### Calculated minimum direct gap and electron affinity for films that contain gallium

Below are calculated minimum direct gap and electron affinity for 9 films that contain gallium. Method: HSE06@PBE, program: GPAW. Structures: relaxed earlier with PBEsol, then used as they were.

<table>
<tr><th>crystal</th><th>crystal structure</th><th>film</th><th>minimum direct gap (eV)</th><th>electron affinity (eV)</th></tr>
<tr><td>GaAlAs2(11-20)</td><td>R3m</td><td>10.1 Å</td><td>1.767</td><td>4.1</td></tr>
<tr><td>GaAgSe2(110)</td><td>I-42d</td><td>6.3 Å</td><td>2.232</td><td>4.2</td></tr>
<tr><td>AlGa3O6(100)</td><td>–</td><td>12 Å, Al at the surface</td><td>4.331</td><td>3.8</td></tr>
<tr><td>GaInS3(010)</td><td>Cc</td><td>13.3 Å</td><td>2.576</td><td>4.1</td></tr>
<tr><td>Ga2InP3(11-20)</td><td>P3m1</td><td>3.9 Å</td><td>2.721</td><td>3.4</td></tr>
<tr><td>AlGa4InAs2P4(010)</td><td>Cm</td><td>5.9 Å</td><td>0.979</td><td>4.9</td></tr>
<tr><td>Ga2O3(0001)</td><td>R-3c</td><td>11.2 Å</td><td>4.580</td><td>3.7</td></tr>
<tr><td>Al2GaIn2P5(010)</td><td>Cm</td><td>7.9 Å</td><td>2.364</td><td>3.8</td></tr>
<tr><td>ZnGaPS(11-20)</td><td>R3m</td><td>3.8 Å</td><td>3.549</td><td>3.0</td></tr>
</table>

There is a rough inverse trend. A larger minimum direct gap usually comes with a smaller electron affinity. Compare AlGa3O6(100) and Ga2InP3(11-20): AlGa3O6(100) has a minimum direct gap of 4.331 eV and Ga2InP3(11-20) one of 2.721 eV, so AlGa3O6(100) has the larger minimum direct gap. Its electron affinity is larger, though: 3.8 eV for AlGa3O6(100), 3.4 eV for Ga2InP3(11-20). The same thing happens with Ga2O3(0001) and ZnGaPS(11-20). With 4.580 eV, Ga2O3(0001) has the larger minimum direct gap (against 3.549 eV for ZnGaPS(11-20)), but its electron affinity is larger: 3.7 eV against 3.0 eV. Averaged over the 4 crystals that contain aluminium, the electron affinity is 4.2 eV. For the rest it is 3.7 eV. The largest electron affinity belongs to AlGa4InAs2P4(010) (4.9 eV), the smallest to ZnGaPS(11-20) (3.0 eV).